Here we collect mean nearest-neighbour distance, transverse speed of sound, Poisson's ratio and longitudinal speed of sound of 13 crystals of space group P3m1, each value calculated with PET-MAD-S 1.6 using UPET.

```
crystal      mean nearest-neighbour distance (Å)  transverse speed of sound (km/s)  Poisson's ratio  longitudinal speed of sound (km/s)
InBSbP                                     2.193                              2.81           0.2701                                 5.0
ZrTa5CN5                                   2.196                              3.62           0.2186                                 6.0
TiAl2Cu                                    2.652                              2.82           0.3309                                 5.6
Ga3As2P                                    2.406                              2.96           0.2366                                 5.0
AlGa2SbAs2                                 2.486                              2.72           0.2495                                 4.7
Cd5HgTe4Se2                                2.750                              1.34           0.3779                                 3.0
MgZn6HgS8                                  2.358                              2.50           0.3264                                 4.9
AlGa4BN6                                   1.832                              3.78           0.3348                                 7.6
Sc3AlIn2N6                                 2.060                              3.37           0.3377                                 6.8
TiWN                                       2.092                              2.81           0.3508                                 5.9
Ga2InBi3                                   2.776                              1.75           0.2630                                 3.1
Mo3Si5C8                                   1.913                              4.77           0.2774                                 8.6
WSi3C4                                     1.894                              4.74           0.2483                                 8.2
```

The table shows the mean nearest-neighbour distance mostly running against the longitudinal speed of sound: higher longitudinal speed of sound, smaller mean nearest-neighbour distance. Compare TiAl2Cu with MgZn6HgS8: the longitudinal speed of sound of TiAl2Cu is higher (5.6 km/s against 4.9 km/s), and still its mean nearest-neighbour distance is larger, at 2.652 Å against 2.358 Å. Ga2InBi3 has the largest mean nearest-neighbour distance in the table, at 2.776 Å, and AlGa4BN6 the smallest, at 1.832 Å.